# Table of longitudinal speed of sound, estimated Vickers hardness, mean nearest-neighbour distance and Debye temperature for crystals of space group Pm that contain phosphorus

We calculate the longitudinal speed of sound, estimated Vickers hardness, mean nearest-neighbour distance and Debye temperature of 9 crystals of space group Pm that contain phosphorus with MACE-MPA-0+D3(BJ), using MACE, and collect the results in the table below.

<table>
<tr><th>crystal</th><th>longitudinal speed of sound (km/s)</th><th>estimated Vickers hardness (GPa)</th><th>mean nearest-neighbour distance (Å)</th><th>elastic Debye temperature (K)</th></tr>
<tr><td>Ga4Sb2AsP</td><td>4.629</td><td>5</td><td>2.4611</td><td>290</td></tr>
<tr><td>Al2Ga2Sb3P</td><td>4.689</td><td>4</td><td>2.5066</td><td>280</td></tr>
<tr><td>GaIn3AsP3</td><td>4.736</td><td>4</td><td>2.4819</td><td>277</td></tr>
<tr><td>AlGa2InSbP3</td><td>5.011</td><td>4</td><td>2.4184</td><td>300</td></tr>
<tr><td>Al2Ga5InSb2P6</td><td>5.016</td><td>4</td><td>2.4009</td><td>300</td></tr>
<tr><td>Al4GaIn5P10</td><td>5.841</td><td>5</td><td>2.4149</td><td>358</td></tr>
<tr><td>Al2Ga6P7N</td><td>6.156</td><td>6</td><td>2.2579</td><td>411</td></tr>
<tr><td>Al4Ga2As3P3</td><td>6.230</td><td>6</td><td>2.3801</td><td>391</td></tr>
<tr><td>Al2Ga2InP5</td><td>6.233</td><td>6</td><td>2.3747</td><td>399</td></tr>
</table>

At the top of the range for Debye temperature stands Al2Ga6P7N with 411 K. At the bottom stands GaIn3AsP3 with 277 K. As a rule, where the mean nearest-neighbour distance is larger, the Debye temperature is lower. Compare Al2Ga2Sb3P with GaIn3AsP3: Al2Ga2Sb3P has the larger mean nearest-neighbour distance, 2.5066 Å against 2.4819 Å, while its Debye temperature of 280 K is higher than the 277 K of GaIn3AsP3.